## Films that contain sodium: calculated mean nearest-neighbour distance and band gap

Calculations with PBE in Quantum ESPRESSO provide the mean nearest-neighbour distance and band gap of the 9 films that contain sodium compiled below.

```
crystal           crystal structure                     film  mean nearest-neighbour distance (Å)  band gap (eV)
NaLiGaPTe(110)                    –  10 Å, Na at the surface                                2.557            0.0
NaLuO2(001)                I4_1/amd                    7.5 Å                                2.185            2.9
Na2Se(110)             antifluorite                    9.7 Å                                2.898            2.0
Na2Au2TeSe(010)                Amm2                    7.0 Å                                2.685            1.4
Na6Cu2HgO6(110)                   –   7 Å, Cu at the surface                                2.075            0.0
Na5Br4Cl(100)                I4/mmm                    8.4 Å                                2.861            3.6
NaNbO2(11-20)              P6_3/mmc                    4.5 Å                                2.018            0.0
Na3Li3Bi2(11-20)              P-6m2                   10.4 Å                                2.951            0.4
Na3In2Hg4(10-10)                  –  14 Å, In at the surface                                3.098            0.0
```

For Na2Se(110) and Na5Br4Cl(100), the mean nearest-neighbour distance is almost the same (2.898 Å versus 2.861 Å), whereas the band gap differs distinctly (2.0 eV versus 3.6 eV). Sorting the crystals by mean nearest-neighbour distance does not produce any clear ordering in band gap.